We calculated defect formation energy and maximum gap near the Fermi level for 16 point defects in crystals that contain scandium. All values come from PBEsol calculations carried out in SIESTA.

| crystal | crystal structure | defect | defect formation energy (eV) | max. gap near the Fermi level (eV) |
|---|---|---|---|---|
| LaScO3 | Pnma | La vacancy, cell of 39 atoms | 12.75 | 4.0 |
| ScAl3In2N6 | P31m | Al vacancy, cell of 35 atoms | 8.99 | 1.4 |
| Sc3AlN4 | Pmmm | Al vacancy, +0.75% biaxial strain in the (100) plane, cell of 31 atoms | 7.49 | 0.3 |
| Sc2TiSiO7 | Cm | O vacancy (site 4 of 5), cell of 32 atoms | 6.35 | 2.8 |
| LuScSi2O7 | C2 | O vacancy (site 4 of 4), cell of 32 atoms | 5.95 | 2.8 |
| Sc2InN3 | P2_1/m | In vacancy, cell of 23 atoms | 5.02 | 1.4 |
| ScInN2 | P4/mmm | In-on-Sc antisite, cell of 32 atoms | 4.43 | 0.6 |
| LuScTa2O8 | P2 | Lu-on-Ta antisite (site 1 of 2), cell of 24 atoms | 4.21 | 4.0 |
| ScAlN2 | Pmmm | N vacancy (next to 2 Al and 4 Sc), +1.6% biaxial strain in the (100) plane, cell of 63 atoms | 4.08 | 0.3 |
| ScInAu2O4 | P-3m1 | O vacancy (next to 1 Au and 3 Sc), cell of 31 atoms | 4.05 | 0.5 |
| Sc3InN4 | R-3m | Li interstitial, cell of 33 atoms | 2.54 | 0.5 |
| Sc2AlGa2N5 | R-3m | Ga-on-Al antisite, cell of 40 atoms | 2.35 | 1.2 |
| ScAlMgO4 | R3m | Al-on-Sc antisite, cell of 28 atoms | 2.33 | 3.6 |
| ScAl3O6 | P-3m1 | Sc-on-Al antisite (5-fold site), cell of 40 atoms | -0.39 | 4.1 |
| Sc2AlInN4 | P3m1 | Sc-on-Al antisite, cell of 32 atoms | -1.52 | 1.9 |
| YSc2InN4 | I-4m2 | Y-on-In antisite, cell of 32 atoms | -4.23 | 0.5 |

Sorting the crystals by defect formation energy does not bring any clear order into their maximum gaps near the Fermi level. Each defect is treated as neutral, and its energy is taken for atoms exchanged with the pure elements.